Formation energies for crystals of space group Imma

I computed formation energies for 9 crystals of space group Imma with PBE, using VASP. The results are in the table. Unlike the other columns, the mean atomic mass needs no calculation. The formula gives it.

\begin{tabular}{lrr}
\hline
crystal & mean atomic mass (u) & formation energy (eV/atom) \\
\hline
WSnS4 & 72 & -0.413 \\
GaTlAu & 157 & -0.051 \\
TiSnTe4 & 113 & -0.372 \\
SrAg2 & 101 & -0.311 \\
TiSnS4 & 49 & -0.758 \\
CoNiSi4 & 38 & -0.446 \\
SrPbO3 & 69 & -1.720 \\
DyCrB2 & 59 & -0.171 \\
HfVW & 138 & -0.114 \\
\hline
\end{tabular}

Where the formation energy is higher, the mean atomic mass is mostly higher as well. Compare CoNiSi4 and SrPbO3. The formation energy of CoNiSi4 is higher (-0.446 eV/atom against -1.720 eV/atom), but its mean atomic mass, 38 u, is lower than that of SrPbO3, 69 u. The formation energy is highest for GaTlAu, with -0.051 eV/atom, and lowest for SrPbO3, with -1.720 eV/atom.